The 9 crystals that contain zirconium in the table are listed with their band gaps. These were obtained from calculations with G0W0@LDA in ABINIT. Before these calculations, the structures were relaxed with LDA. The mean atomic mass is not a calculated result. It follows from the formula.

```
crystal                    band gap (eV)  mean atomic mass (u)
SrZrO3 (cubic perovskite)          5.252                  45.4
ZrTiO4 (P-4m2)                     4.005                  33.8
ZrSiO4 (Cmmm)                      3.449                  30.6
ZrHfO4 (P-4m2)                     6.109                  55.6
ZrGeO4 (P-4m2)                     2.514                  38.0
ZrTiO4 (Cmmm)                      3.703                  33.8
ZrO2 (fluorite)                    5.125                  41.1
BaZrO3 (cubic perovskite)          4.912                  55.3
ZrO2 (P4_2/nmc)                    5.775                  41.1
```

The band gap ranges from 2.514 eV for ZrGeO4 to 6.109 eV for ZrHfO4. In most cases, a crystal whose band gap is larger also has a higher mean atomic mass. Compare ZrO2 (P4_2/nmc) with BaZrO3: the band gap is 5.775 eV and 4.912 eV, so ZrO2 (P4_2/nmc) has the larger band gap. The mean atomic mass of ZrO2 (P4_2/nmc) (41.1 u) is nevertheless lower than that of BaZrO3 (55.3 u).